## Crystals that contain hafnium: densities of states near the Fermi level

Here we list densities of states near the Fermi level for 8 crystals that contain hafnium. The calculations used PBEsol and were run in FLEUR MaX-R8.1. The structures used here come from an earlier relaxation with r2SCAN. The mean atomic mass is given by the formula of each crystal. It is not a result of the calculations.

<table>
<tr><th>crystal</th><th>structure</th><th>DOS within 0.2 eV of the Fermi level (states/eV per atom)</th><th>mean atomic mass (u)</th></tr>
<tr><td>HfTe</td><td>WC type</td><td>0.14</td><td>153</td></tr>
<tr><td>Hf2Ta3C5</td><td>R-3m</td><td>0.28</td><td>96</td></tr>
<tr><td>Hf3InN4</td><td>Pm-3m</td><td>0.32</td><td>88</td></tr>
<tr><td>HfZn3</td><td>I4/mmm</td><td>0.32</td><td>94</td></tr>
<tr><td>HfTiSi2Ge2</td><td>C2</td><td>0.35</td><td>71</td></tr>
<tr><td>HfTiSiGe</td><td>P2_1/m</td><td>0.39</td><td>82</td></tr>
<tr><td>HfNb2CN2</td><td>P3m1</td><td>0.41</td><td>67</td></tr>
<tr><td>Ba2ScHfO6</td><td>Fm-3m</td><td>0.74</td><td>59</td></tr>
</table>

As a rule of thumb, a higher density of states near the Fermi level comes with a lower mean atomic mass in this table. Some crystals do not follow it. HfTiSiGe is an exception. Its density of states near the Fermi level is higher than that of HfTiSi2Ge2 (0.39 states/eV per atom against 0.35 states/eV per atom). Yet its mean atomic mass is higher: 82 u against 71 u. The highest density of states near the Fermi level belongs to Ba2ScHfO6 (0.74 states/eV per atom). The lowest density of states near the Fermi level belongs to HfTe (0.14 states/eV per atom).